Density of states near the Fermi level and work function for films with (001) faces

This table holds calculated density of states near the Fermi level and work function of 10 films with (001) faces. Method: r2SCAN, program: the unnamed code. All geometries come from an earlier relaxation with PBEsol.

| crystal | crystal structure | film | DOS within 0.2 eV of the Fermi level (states/eV per atom) | work function (eV) |
|---|---|---|---|---|
| Ga4Ru3(001) | C2/m | 4.8 Å | 1.11 | 4.24 |
| TiSe(001) | Pnma | 12.3 Å | 1.06 | 3.96 |
| LaTiGe2(001) | Cmcm | 10.4 Å | 0.91 | 3.47 |
| NiPd2RuGe2(001) | P-4m2 | 12.8 Å | 0.82 | 4.69 |
| YNi(001) | Pnma | 8.1 Å | 0.66 | 3.12 |
| Ni4SiGe3(001) | – | 12 Å, Si at the surface | 0.40 | 4.34 |
| MgHg2(001) | – | 14 Å, Hg at the surface | 0.37 | 4.04 |
| CoNiSi4(001) | C2/m | 12.9 Å | 0.34 | 5.09 |
| HfTiSi4(001) | C2/m | 12.8 Å | 0.31 | 4.77 |
| NiB(001) | Cmcm | 8.9 Å | 0.26 | 5.25 |

Density of states near the Fermi level ranges from 0.26 states/eV per atom for NiB(001) to 1.11 states/eV per atom for Ga4Ru3(001). The work function and the density of states near the Fermi level tend to move in opposite directions: a larger work function mostly comes with a lower density of states near the Fermi level. Ga4Ru3(001) does not fit this trend. Its work function is larger than that of YNi(001) (4.24 eV against 3.12 eV), yet its density of states near the Fermi level is higher (1.11 states/eV per atom against 0.66 states/eV per atom).